**Calculated volume per atom, maximum zone-centre phonon frequency without LO shift and elastic constant C13 for crystals that contain nickel**

Below you'll find volume per atom, maximum zone-centre phonon frequency without LO shift and elastic constant C13 of 9 crystals that contain nickel, as calculated with PET-OMat-S in UPET 0.3.1. Mean atomic mass in the table comes from the formula, not from the calculations.

| crystal | structure | volume per atom (Å³) | max. phonon at Γ, no LO shift (cm⁻¹) | C13 (GPa) | mean atomic mass (u) |
|---|---|---|---|---|---|
| Ni5B | I4/mmm | 10.38 | 676.56 | 173 | 50.71 |
| Co2NiPt | P4mm | 12.25 | 246.46 | 184 | 92.91 |
| Al4Ni3Cu2Ru | P3m1 | 13.86 | 378.04 | 82 | 51.22 |
| CoNi3 | I4/mmm | 10.77 | 275.30 | 153 | 58.75 |
| NiW | R-3m | 13.82 | 214.61 | 131 | 121.27 |
| Fe4Ni2Pt | R-3m | 12.33 | 286.43 | 80 | 76.55 |
| FeCoNi | P3m1 | 11.09 | 268.72 | 85 | 57.82 |
| Mn2GaInNi4 | R-3m | 12.96 | 238.08 | 85 | 66.15 |
| Al2CoNi5 | I4/mmm | 11.26 | 350.29 | 152 | 50.80 |

Of all entries, Ni5B shows the highest maximum zone-centre phonon frequency without LO shift, 676.56 cm⁻¹, and NiW the lowest, 214.61 cm⁻¹. In general, a higher maximum zone-centre phonon frequency without LO shift goes with a lower mean atomic mass in this table. Compare Fe4Ni2Pt with FeCoNi: Fe4Ni2Pt has the higher maximum zone-centre phonon frequency without LO shift, 286.43 cm⁻¹ against 268.72 cm⁻¹, while its mean atomic mass of 76.55 u is higher than the 57.82 u of FeCoNi.